Using VASP at the PBE+D3(BJ) level, we calculated the energy above the bulk and mean nearest-neighbour distance of 7 sheets that contain hafnium. The table summarizes the results.

| crystal | form | energy above the bulk (J/m²) | mean nearest-neighbour distance (Å) |
|---|---|---|---|
| HfSe2 | 5 layers | 0.484 | 2.67 |
| HfTeS | 2 layers | 0.439 | 2.65 |
| HfNbSe4 | 2 layers | 0.558 | 2.62 |
| ZrHfS4 | single layer | 0.400 | 2.54 |
| Hf2TiTe3Se3 | single layer | 0.490 | 2.68 |
| HfTi3N4Cl4 | single layer | 0.268 | 2.16 |
| HfSn2SeS5 | 2 layers | 0.352 | 2.57 |

- At the extremes of mean nearest-neighbour distance lie Hf2TiTe3Se3, with 2.68 Å, and HfTi3N4Cl4, with 2.16 Å.
- Crystals with a larger mean nearest-neighbour distance tend to have a higher energy above the bulk as well.
- Compared with HfNbSe4, HfSe2 has a larger mean nearest-neighbour distance, 2.67 Å against 2.62 Å, and nevertheless a lower energy above the bulk, 0.484 J/m² against 0.558 J/m².